### Crystals of three elements: minimum direct gap and maximum zone-centre phonon frequency without LO shift

We calculated minimum direct gap and maximum zone-centre phonon frequency without LO shift for 12 crystals of three elements with r2SCAN, using VASP 6.6.1, and put the results in the table below.

<table>
<tr><th>crystal</th><th>structure</th><th>minimum direct gap (eV)</th><th>max. phonon at Γ, no LO shift (cm⁻¹)</th></tr>
<tr><td>HfAlAu</td><td>half-Heusler</td><td>1.0</td><td>258</td></tr>
<tr><td>MgCdTe2</td><td>R3m</td><td>1.8</td><td>250</td></tr>
<tr><td>Cs3TeF</td><td>Pm-3m</td><td>2.8</td><td>165</td></tr>
<tr><td>Cd2TeS</td><td>P-4m2</td><td>0.9</td><td>231</td></tr>
<tr><td>GaAlP2</td><td>I-42d</td><td>1.9</td><td>447</td></tr>
<tr><td>ZrCoBi</td><td>half-Heusler</td><td>1.9</td><td>218</td></tr>
<tr><td>InAgO2</td><td>R-3m</td><td>1.5</td><td>610</td></tr>
<tr><td>SnBrCl</td><td>Cmmm</td><td>2.2</td><td>210</td></tr>
<tr><td>Ga3AlN4</td><td>P3m1</td><td>2.8</td><td>781</td></tr>
<tr><td>Ca3AsN</td><td>Pm-3m</td><td>1.1</td><td>375</td></tr>
<tr><td>Ga3AlAs4</td><td>I-42m</td><td>1.3</td><td>362</td></tr>
<tr><td>TiNiSi</td><td>half-Heusler</td><td>1.5</td><td>342</td></tr>
</table>

The range of maximum zone-centre phonon frequency without LO shift runs from 165 cm⁻¹ for Cs3TeF up to 781 cm⁻¹ for Ga3AlN4. Sorting by minimum direct gap doesn't put maximum zone-centre phonon frequency without LO shift in any recognisable order here. The 3 crystals that contain gallium have a mean maximum zone-centre phonon frequency without LO shift of 530 cm⁻¹, the rest 295 cm⁻¹.